Single layers: computed band gap and mean nearest-neighbour distance

Collected here are the band gap and mean nearest-neighbour distance of 17 single layers, as obtained from PBEsol calculations in GPAW 26.7.0.

```
crystal        band gap (eV)  mean nearest-neighbour distance (Å)
WMoS3O                 1.478                                 2.22
W2Mo2TeSe6S            1.470                                 2.49
Pt3Se5S                1.454                                 2.45
GePbSe2                0.988                                 2.63
Ge4TeSe2S              0.796                                 2.51
SbAsSe3                0.593                                 2.72
Hf2Sn2Te3Se4S          0.000                                 2.68
Ta3Se5S                0.000                                 2.53
Fe8Te3SeS4             0.000                                 2.21
Zr3SnS8                0.000                                 2.56
VRe2Se2S4              0.000                                 2.37
Ti2GeO2                0.000                                 1.97
LaNbSe6                0.000                                 2.61
VAsSe4                 0.000                                 2.47
Fe2SbPSe6              0.000                                 2.33
Ti3GeSe4S4             0.000                                 2.42
Nb3WTe6S2              0.000                                 2.57
```

As far as this table shows, the band gap cannot be told from the mean nearest-neighbour distance. The mean nearest-neighbour distance spans from 1.97 Å for Ti2GeO2 up to 2.72 Å for SbAsSe3.